For each of 9 point defects in crystals that contain sulfur, the table gives change in volume per atom and distance to the site's neighbours. These are PET-OMat-S results obtained with UPET.

```
crystal   crystal structure                      defect  change in volume (%)  mean distance to neighbours (Å)
Sr4Se3S                R-3m   P-doped, cell of 32 atoms                 1.274                             3.04
CdS             zinc blende   I-doped, cell of 32 atoms                 2.804                             3.00
Pd4Se3S5                 R3                       20% I                 6.551                             2.68
CdSbS2Cl               Pnma                      25% Se                -0.015                             2.65
Zn2SeS                  R3m                      25% Bi                 4.531                             2.63
K2TiCuS4              P-6m2  Se-doped, cell of 32 atoms                 1.201                             2.50
Cu2SiS3                  Cc  Fe-doped, cell of 36 atoms                 0.471                             2.26
CuInS2                I-42d  Ni-doped, cell of 32 atoms                -0.443                             2.25
AlCuS2                I-42d  Si-doped, cell of 32 atoms                -0.661                             2.19
```

As a tendency, change in volume per atom is larger in crystals whose distance to the site's neighbours is larger. Compare P-doped Sr4Se3S and Pd4Se3S5 with 20% I: distance to the site's neighbours 3.04 Å against 2.68 Å, change in volume per atom 1.274 % against 6.551 %. Here the larger distance to the site's neighbours comes with a change in volume per atom that is smaller. Mean change in volume per atom: 4.119 % for the 3 crystals that contain selenium, 0.559 % for the rest. For CdSbS2Cl with 25% Se and Zn2SeS with 25% Bi, distance to the site's neighbours is almost the same (2.65 Å, 2.63 Å), while change in volume per atom is clearly not (-0.015 %, 4.531 %). The largest change in volume per atom belongs to Pd4Se3S5 with 20% I, at 6.551 %. The smallest belongs to Si-doped AlCuS2, at -0.661 %.